# Computed mean nearest-neighbour distance and formation energy for a set of crystals of space group Pm that contain germanium

The following table gives the mean nearest-neighbour distance and formation energy of 14 crystals of space group Pm that contain germanium, as calculated in GPAW with PBEsol.

| crystal | mean nearest-neighbour distance (Å) | formation energy (eV/atom) |
|---|---|---|
| HfSi4GeN8 | 1.77 | −0.96 |
| Si2Ge3Pb2C | 2.25 | 0.42 |
| Ge12SnC3 | 2.17 | 0.44 |
| CoPtSiGe | 2.33 | −0.56 |
| Ni3Pt3SiGe2 | 2.36 | −0.46 |
| Si5GeN8 | 1.75 | −0.99 |
| Si7Ge3SnC5 | 2.02 | 0.40 |
| ZrNiPt2Ge4 | 2.48 | −0.46 |
| Si3Ge2CN8 | 1.67 | −0.44 |
| Ti3PtGe4 | 2.60 | −0.53 |
| Ni6Pd2Si7Ge | 2.31 | −0.54 |
| PdPt3Si3Ge | 2.44 | −0.65 |
| SiGe3Sn6 | 2.61 | 0.06 |
| Ni2Ir2Si3Ge | 2.35 | −0.59 |

There is no clear connection between the mean nearest-neighbour distance and the formation energy of these crystals.